The table lists the minimum direct gap, ionisation energy and electron affinity of 6 single layers, calculated with HSE06@PBE in GPAW 26.7.0. Relaxed structures from r2SCAN+D3(BJ) served as input for the calculations reported here.

```
crystal   minimum direct gap (eV)  ionisation energy (eV)  electron affinity (eV)
MgCd2Cl6                      5.6                    8.92                   3.368
CdH2O2                        3.9                    5.73                   1.833
AuBr                          2.9                    5.81                   2.890
PtSn2S6                       2.8                    6.93                   4.606
Hf2SnS6                       2.6                    7.15                   5.181
HfPt2S6                       2.5                    6.78                   4.362
```

For most crystals in the table, a higher ionisation energy is accompanied by a larger electron affinity. An exception to this tendency is MgCd2Cl6: its ionisation energy is higher than that of PtSn2S6 (8.92 eV against 6.93 eV), yet its electron affinity is smaller (3.368 eV against 4.606 eV). The ionisation energy ranges from 5.73 eV for CdH2O2 to 8.92 eV for MgCd2Cl6.